**A comparison of surface energy and work function for films with (100) faces**

This table gives calculated values of the surface energy and work function for 13 films with (100) faces, with every calculation done in VASP at the PBEsol level.

```
crystal	crystal structure	film	surface energy (J/m²)	work function (eV)
FeNi4(100)	C2/m	3.6 Å	2.70	5.006
VNiPt(100)	Imm2	5.3 Å	2.77	4.737
Ni2Pd(100)	Immm	3.9 Å	2.28	4.680
Ni2CuSn(100)	Ama2	4.2 Å	1.37	4.664
Co4Ni(100)	C2/m	10.6 Å	2.83	4.635
VWO4(100)	Cmmm	9.9 Å	1.32	4.543
Al2Cu(100)	I4/mcm	12.0 Å	1.55	4.415
TiNiSi2(100)	Pmn2_1	9.5 Å	1.60	4.361
ZrTaIr2Si2(100)	Pmn2_1	3.9 Å	2.59	4.177
MgHg2(100)	I4/mmm	9.5 Å	0.66	4.045
SrCu2Ge2(100)	I4/mmm	8.4 Å	1.13	3.980
KZnBi(100)	P4/nmm	9.4 Å	0.30	3.060
Ba2Mn2Se2OF2(100)	I4/mmm	8.5 Å	0.64	2.986
```

In most cases, the crystals with a higher surface energy are also the ones whose work function is larger, so the two properties tend to rise together. Not all crystals fit this pattern, as the case of ZrTaIr2Si2(100) and Ni2CuSn(100) shows: the surface energy of ZrTaIr2Si2(100) is higher (2.59 J/m² against 1.37 J/m²), while its work function is smaller (4.177 eV against 4.664 eV).

Another case that goes against the trend involves Co4Ni(100) and FeNi4(100), where the surface energy of Co4Ni(100) (2.83 J/m²) is higher than that of FeNi4(100) (2.70 J/m²), while the work function of Co4Ni(100), at 4.635 eV, is smaller than that of FeNi4(100), at 5.006 eV. A mean surface energy of 2.26 J/m² is found for the 6 crystals that contain nickel, against 1.17 J/m² for all the others. At 2.83 J/m², the surface energy of Co4Ni(100) is the highest in the table, whereas KZnBi(100) has the lowest surface energy, with 0.30 J/m².